The table lists the gap between filled and empty levels and maximum atomic spin moment of 10 point defects in crystals that contain tellurium, calculated with HSE06 in VASP 6.6.1. All crystal structures had been relaxed with another method, PBEsol, before these runs.

| crystal | crystal structure | defect | gap between filled and empty levels (eV) | max. spin moment of an atom (μB) |
|---|---|---|---|---|
| CrGeTe3 | – | Ga-doped, sheet, cell of 30 atoms | 0.982 | 3.29 |
| Cd4Te2SeS | Pm | Sb-doped, cell of 32 atoms | 0.054 | 0.12 |
| LiInTe2 | P3m1 | Li vacancy, cell of 35 atoms | 0.249 | 0.16 |
| ScTeCl | – | 14.3% Si, sheet | 1.581 | 0.24 |
| SnPbTeS | R3m | Te vacancy, cell of 27 atoms | 0.000 | 0.00 |
| SnTe | rock salt | Sn vacancy, cell of 31 atoms | 0.000 | 0.05 |
| CdTe | zinc blende | Mn-doped, cell of 32 atoms | 1.611 | 4.42 |
| ZnTe | wurtzite | Zn-on-Te antisite, cell of 36 atoms | 0.025 | 0.23 |
| GaTe | – | Te-on-Ga antisite (site 2 of 3), sheet, cell of 36 atoms | 0.843 | 0.20 |
| MgTe | wurtzite | As-doped, cell of 36 atoms | 0.344 | 0.25 |

The gap between filled and empty levels of ScTeCl with 14.3% Si and of Mn-doped CdTe is almost equal, 1.581 eV and 1.611 eV, yet the maximum atomic spin moment differs clearly, 0.24 μB against 4.42 μB. Crystals with a larger gap between filled and empty levels mostly have a larger maximum atomic spin moment as well. The Li vacancy in LiInTe2 and the Zn-on-Te antisite in ZnTe are an exception. With 0.249 eV against 0.025 eV, the Li vacancy in LiInTe2 has the larger gap between filled and empty levels, yet its maximum atomic spin moment of 0.16 μB is smaller than the 0.23 μB of the Zn-on-Te antisite in ZnTe.